The change in volume per atom and distance to the site's neighbours of tantalum-doped crystals that contain carbon

Here we summarize PBE calculations in GPAW 26.7.0 of the change in volume per atom and distance to the site's neighbours for 9 tantalum-doped crystals that contain carbon.

| crystal | crystal structure | defect | change in volume (%) | mean distance to neighbours (Å) |
|---|---|---|---|---|
| Zr2BC | R-3m | Ta-doped, cell of 28 atoms | -1.4 | 2.325 |
| NbC | I4/mmm | Ta-doped, +0.75% biaxial strain in the (001) plane, cell of 32 atoms | 0.0 | 2.237 |
| Hf2Nb4C5 | C2 | Ta-doped, cell of 33 atoms | 0.0 | 2.219 |
| ZrC | rock salt | Ta-doped, cell of 32 atoms | -1.0 | 2.288 |
| SiSnC2 | P3m1 | Ta-doped, cell of 36 atoms | -0.7 | 2.066 |
| Hf4C3N | Pm-3m | Ta-doped, cell of 32 atoms | -0.8 | 2.271 |
| TiNbC | P3m1 | Ta-doped, cell of 27 atoms | 0.0 | 2.182 |
| Ti2Si3C5 | P3m1 | Ta-doped, cell of 30 atoms | 0.8 | 2.040 |
| NbSiC2 | P6_3mc | Ta-doped, cell of 32 atoms | 0.0 | 2.085 |

The distance to the site's neighbours and the change in volume per atom tend to move in opposite directions, so a larger distance to the site's neighbours usually comes with a smaller change in volume per atom. The trend does not hold for Ta-doped NbC and Ta-doped SiSnC2. With 2.237 Å against 2.066 Å, Ta-doped NbC has the larger distance to the site's neighbours, and still its change in volume per atom, at 0.0 %, is larger than that of Ta-doped SiSnC2, at -0.7 %. The distance to the site's neighbours spans from 2.040 Å for Ta-doped Ti2Si3C5 to 2.325 Å for Ta-doped Zr2BC.